The table below lists the mean nearest-neighbour distance and surface energy of 19 films that contain indium, as calculated with PET-OMat-S in UPET.

| crystal | crystal structure | film | mean nearest-neighbour distance (Å) | surface energy (J/m²) |
|---|---|---|---|---|
| Al2GaInN4(100) | I-4 | 6.8 Å | 1.87 | 2.423 |
| Ga2InN3(100) | Cmc2_1 | 15.0 Å | 1.97 | 1.515 |
| Sc4InN5(110) | C2/m | 12.1 Å | 2.13 | 2.325 |
| Sc3In2N5(100) | C2/m | 4.7 Å | 2.14 | 2.098 |
| Y4InN5(010) | Immm | 9.7 Å | 2.35 | 0.888 |
| Ga4InP5(11-20) | R3m | 5.9 Å | 2.38 | 0.708 |
| AlGaInP3(11-20) | P3m1 | 5.9 Å | 2.39 | 0.725 |
| GaInP2(110) | I-42d | 8.0 Å | 2.41 | 0.644 |
| GaInAsP(010) | Pm | 6.1 Å | 2.45 | 0.571 |
| GaIn3P4(11-20) | R3m | 8.2 Å | 2.48 | 0.567 |
| GaIn4P5(100) | Imm2 | 6.1 Å | 2.49 | 0.631 |
| InNi3Bi(11-20) | P-6m2 | 8.5 Å | 2.54 | 0.749 |
| Al3InCu2(110) | Fmm2 | 8.6 Å | 2.54 | 0.833 |
| InNi2Bi(100) | Pmn2_1 | 6.0 Å | 2.58 | 0.887 |
| ScInSe3(11-20) | P6_3/mmc | 8.6 Å | 2.61 | 0.135 |
| InCuAuSb(11-20) | P3m1 | 6.5 Å | 2.66 | 0.626 |
| Na2InCuP2(001) | P-4m2 | 14.2 Å | 2.74 | 0.221 |
| CaIn(100) | I4/mmm | 10.9 Å | 3.22 | 0.796 |
| InBi(100) | P4/nmm | 12.4 Å | 3.24 | 0.296 |

At the upper end of the mean nearest-neighbour distance values stands InBi(100), with 3.24 Å. At the lower end stands Al2GaInN4(100), with 1.87 Å. For most pairs of crystals in the table, the one with the larger mean nearest-neighbour distance has the lower surface energy. An exception is CaIn(100) compared with GaIn3P4(11-20): its mean nearest-neighbour distance is larger, 3.22 Å against 2.48 Å, yet its surface energy, 0.796 J/m², is higher than the 0.567 J/m² of GaIn3P4(11-20). InNi2Bi(100) is a further exception when compared with GaInP2(110). Its mean nearest-neighbour distance is larger (2.58 Å, compared with 2.41 Å for GaInP2(110)), whereas its surface energy is higher (0.887 J/m², compared with 0.644 J/m²).